# Table of computed minimum optical phonon frequency and Young's modulus for crystals that contain bismuth

Below we give the minimum optical phonon frequency and Young's modulus for 8 crystals that contain bismuth, as calculated with PET-OMat-S in UPET 0.3.1. We obtain the mean atomic mass from the chemical formula, not from the calculations.

<table>
<tr><th>crystal</th><th>min. optical phonon at Γ (cm⁻¹)</th><th>Young's modulus (GPa)</th><th>mean atomic mass (u)</th></tr>
<tr><td>Ti4GaBiC2 (P-6m2)</td><td>63.7</td><td>181</td><td>61.8</td></tr>
<tr><td>Cr2TlBiO6 (Pmm2)</td><td>53.8</td><td>90</td><td>61.3</td></tr>
<tr><td>SrTiNi2Bi2 (R3m)</td><td>58.3</td><td>84</td><td>111.8</td></tr>
<tr><td>La2BiSb (R-3m)</td><td>83.1</td><td>62</td><td>152.1</td></tr>
<tr><td>YMgBiSb (P4/nmm)</td><td>48.9</td><td>57</td><td>111.0</td></tr>
<tr><td>In4BiSb2P (Pmm2)</td><td>26.2</td><td>49</td><td>117.8</td></tr>
<tr><td>Ga4InBi5 (R3m)</td><td>17.7</td><td>43</td><td>143.9</td></tr>
<tr><td>Li2BiSbS6 (R-3)</td><td>42.9</td><td>23</td><td>53.7</td></tr>
</table>

A higher Young's modulus mostly goes with a higher minimum optical phonon frequency in this set. Cr2TlBiO6 and La2BiSb illustrate a departure: the Young's modulus is 90 GPa for Cr2TlBiO6 and 62 GPa for La2BiSb, but the minimum optical phonon frequency of Cr2TlBiO6 (53.8 cm⁻¹) is lower than that of La2BiSb (83.1 cm⁻¹). For the 4 entries that contain antimony, the average Young's modulus comes to 48 GPa, while the remaining entries average 100 GPa. The table spans Young's modulus values between 23 GPa, for Li2BiSbS6, and 181 GPa, for Ti4GaBiC2.